Crystals of four elements: effective electron mass, formation energy, minimum direct gap and mean nearest-neighbour distance

For 11 crystals of four elements, I computed the effective electron mass, formation energy, minimum direct gap and mean nearest-neighbour distance with VASP at the r2SCAN level, and the results are collected in the following table.

\begin{tabular}{lrrrrr}
\hline
crystal & structure & electron mass (mₑ) & formation energy (eV/atom) & minimum direct gap (eV) & mean nearest-neighbour distance (Å) \\
\hline
BaZr2PbO6 & P4mm & 0.54 & -3.1831 & 4.01 & 2.2074 \\
NbVMoO8 & Cm & 1.21 & -2.4650 & 1.90 & 1.7790 \\
CaAlBiO & P6\_3mc & 0.22 & -1.6700 & 1.22 & 2.1694 \\
YScGaN3 & Imm2 & 0.39 & -1.3549 & 2.03 & 2.2024 \\
AlB2PN2 & I-4m2 & 0.36 & -0.7319 & 1.60 & 1.7739 \\
GaCd2AgS4 & Pmn2\_1 & 0.17 & -0.7190 & 1.56 & 2.3797 \\
YScGa2O6 & P-3m1 & 0.37 & -2.9867 & 3.58 & 1.9850 \\
Sr3HfTi2O9 & P4/mmm & 0.68 & -3.5552 & 2.57 & 2.1281 \\
Sr2MgSn2O7 & P-42\_1m & 0.42 & -2.3813 & 2.89 & 2.0442 \\
SiGeSn2O8 & I-4m2 & 0.25 & -2.0227 & 2.47 & 1.7539 \\
Sr2ZrSnO6 & P4/mmm & 0.33 & -3.0475 & 3.75 & 2.2102 \\
\hline
\end{tabular}

A higher formation energy usually goes with a smaller minimum direct gap in this table. The tendency does not hold for AlB2PN2 and CaAlBiO. The formation energy is -0.7319 eV/atom for AlB2PN2 and -1.6700 eV/atom for CaAlBiO, so it is higher for AlB2PN2, whereas the minimum direct gap of AlB2PN2 (1.60 eV) is larger than that of CaAlBiO (1.22 eV).

Another case I found runs against the trend as well. For YScGa2O6 the formation energy is -2.9867 eV/atom and for Sr3HfTi2O9 it is -3.5552 eV/atom, so YScGa2O6 has the higher formation energy. Even so, the minimum direct gap of YScGa2O6, 3.58 eV, is larger than that of Sr3HfTi2O9, 2.57 eV. The formation energy ranges from -3.5552 eV/atom for Sr3HfTi2O9 to -0.7190 eV/atom for GaCd2AgS4.